### Crystals that contain hafnium: Grüneisen parameter, entropy at 298 K and shear modulus

Below are 10 crystals that contain hafnium, each with its Grüneisen parameter, entropy at 298 K and shear modulus as calculated with PBEsol in VASP.

```
crystal        structure  Grüneisen parameter at 300 K  entropy at 298 K (J/(K·mol of atoms))  shear modulus (GPa)
HfV2B6              R-3m                          1.53                                   12.2                  233
HfAl3         Cu3Au type                          1.66                                   27.0                   69
HfNbB4              Pmmm                          1.59                                   13.5                  240
HfTaC2              R-3m                          1.73                                   19.8                  221
LuHf2B6             R-3m                          1.33                                   14.5                  239
Hf2Ni2GeSn         P-4m2                          1.56                                   31.9                   87
HfTiCN            P4/mmm                          1.75                                   17.2                  200
HfNiSn      half-Heusler                          1.56                                   33.1                   84
HfSnO4            I4_1md                          0.66                                   19.6                   95
ZrHfN2              R-3m                          1.76                                   20.5                  166
```

Crystals with a higher shear modulus mostly have a lower entropy at 298 K. HfV2B6 and HfNbB4 are one counterexample. The shear modulus of HfNbB4 (240 GPa) is higher than that of HfV2B6 (233 GPa), but the entropy at 298 K of HfNbB4 (13.5 J/(K·mol of atoms)) is higher than that of HfV2B6 (12.2 J/(K·mol of atoms)). Of the crystals here, 3 contain tin. The shear modulus averages 89 GPa among them and 195 GPa among the rest.